**Results for films with (11-20) faces: band gap and mean nearest-neighbour distance**

The table lists 10 films with (11-20) faces with their band gap and mean nearest-neighbour distance, all calculated with PBEsol in GPAW 26.7.0.

```
crystal            crystal structure                    film  band gap (eV)  mean nearest-neighbour distance (Å)
Ti2Ga(11-20)                P6_3/mmc                   9.0 Å            0.0                                2.625
LiGaGe(11-20)                 P6_3mc                  10.5 Å            0.0                                2.578
MgHgSe2(11-20)                   R3m                  10.7 Å            1.2                                2.562
Al2BiAs(11-20)                   R3m                   8.5 Å            0.6                                2.528
Ga2AsP(11-20)                    R3m                   8.0 Å            0.9                                2.363
AlBSbAs(11-20)                  P3m1                   7.5 Å            0.2                                2.245
AlBAs2(11-20)                    R3m                   5.5 Å            0.4                                2.087
LaCuO2(11-20)                   R-3m                   5.7 Å            1.7                                1.920
CuRhO2(11-20)                   R-3m                   7.7 Å            0.0                                1.873
Li2Sc3B5C5(11-20)                  –  7 Å, Li at the surface            0.0                                1.836
```

There is no clear connection here between the band gap and the mean nearest-neighbour distance.